### Table of net spin moments per atom for crystals that contain sulfur

Using FLEUR MaX-R8.1 and PBEsol, we calculated the net spin moments per atom for 12 crystals that contain sulfur, and the table shows the results. The crystal structures were relaxed beforehand with PBE+D3(BJ), a different method from the one used for these values. The average atomic mass comes from the chemical formula rather than from the calculations.

| crystal | net moment per atom (μB) | mean atomic mass (u) |
|---|---|---|
| VSnSeS3 (P3m1) | 0.170 | 57.47 |
| VBiS4 (P-6m2) | 0.106 | 64.69 |
| TiTeS (P-6m2) | 0.000 | 69.18 |
| VW3S8 (P-6m2) | 0.036 | 71.58 |
| ReMoSeS3 (P3m1) | 0.000 | 76.22 |
| V2Te2SeS (P3m1) | 0.252 | 78.02 |
| TaReW2S8 (P-6m2) | 0.038 | 82.61 |
| VMoTe2SeS (P3m1) | 0.132 | 85.52 |
| ReWSeS3 (P3m1) | 0.000 | 90.87 |
| VWTe2S2 (P-6m2) | 0.152 | 92.35 |
| Re2TeSe2S (P3m1) | 0.062 | 115.00 |
| ReTeS (P-6m2) | 0.000 | 115.29 |

In this table, mean atomic mass and net spin moment per atom show no clear connection. Among the 6 crystals that contain vanadium, the mean net spin moment per atom is 0.141 μB. The remaining crystals average 0.017 μB.